For 6 films with (010) faces I have put together the surface energy, maximum atomic spin moment and density of states near the Fermi level below. None of these numbers are measured. They come from PBEsol calculations run in VASP.

```
crystal,crystal structure,film,surface energy (J/m²),max. spin moment of an atom (μB),DOS within 0.2 eV of the Fermi level (states/eV per atom)
Fe5Ni(010),Cmmm,7.8 Å,2.702,2.73,1.070
Co4SiGe(010),P2_1/m,7.4 Å,2.414,1.28,1.050
FeCo(010),Imma,4.0 Å,2.600,2.75,0.931
Al6CoNiRu4(010),Cmmm,12.4 Å,2.475,0.00,0.702
Mn2AsP(010),Pmc2_1,17.7 Å,2.223,2.88,0.597
HfTaCrN3(010),Imm2,4.4 Å,1.232,2.40,0.327
```

As a rough guide, the crystals whose density of states near the Fermi level is higher are mostly also the ones whose surface energy is higher. An example that does not fit is Co4SiGe(010), whose density of states near the Fermi level of 1.050 states/eV per atom is higher than the 0.931 states/eV per atom of FeCo(010), while its surface energy, at 2.414 J/m², is lower than the 2.600 J/m² of FeCo(010).